Listed below are the ionisation energy and minimum direct gap of 10 films that contain aluminium. All values were calculated with PBE+D3(BJ) in CP2K 2026.2. All crystal structures were relaxed beforehand with PBE.

| crystal | crystal structure | film | ionisation energy (eV) | minimum direct gap (eV) |
|---|---|---|---|---|
| Al2O3(110) | C2/m | 5.7 Å | 7.253 | 3.9 |
| AlBN2(11-20) | – | 9 Å, N at the surface | 5.006 | 2.6 |
| LiAlS2(11-20) | R3m | 9.5 Å | 6.060 | 2.3 |
| Al2InAs2P(100) | Imm2 | 4.1 Å | 5.675 | 2.0 |
| AlGaO3(11-20) | R-3 | 4.9 Å | 6.855 | 1.9 |
| GaAlAs2(11-20) | R3m | 8.1 Å | 5.153 | 1.4 |
| Ga3AlAs4(010) | Cm | 10.2 Å | 5.207 | 1.3 |
| AlGaPN(11-20) | R3m | 7.1 Å | 5.403 | 1.0 |
| AlGa2SbAs2(100) | I-4m2 | 8.4 Å | 4.781 | 0.8 |
| Al2In3Sb3As2(100) | Imm2 | 8.9 Å | 4.729 | 0.7 |

The minimum direct gap is largest for Al2O3(110) (3.9 eV) and smallest for Al2In3Sb3As2(100) (0.7 eV). Where the minimum direct gap is larger, the ionisation energy is mostly higher as well. AlBN2(11-20) runs against this tendency: its minimum direct gap is larger than that of AlGaO3(11-20) (2.6 eV vs. 1.9 eV), but its ionisation energy is lower (5.006 eV vs. 6.855 eV). GaAlAs2(11-20) and AlGaPN(11-20) also run counter to the trend, with minimum direct gap values of 1.4 eV and 1.0 eV but ionisation energy values of 5.153 eV and 5.403 eV, respectively, i.e., a larger minimum direct gap but a lower ionisation energy for GaAlAs2(11-20). Crystals that contain arsenic (5 in the table) average 1.2 eV in minimum direct gap, the others 2.3 eV.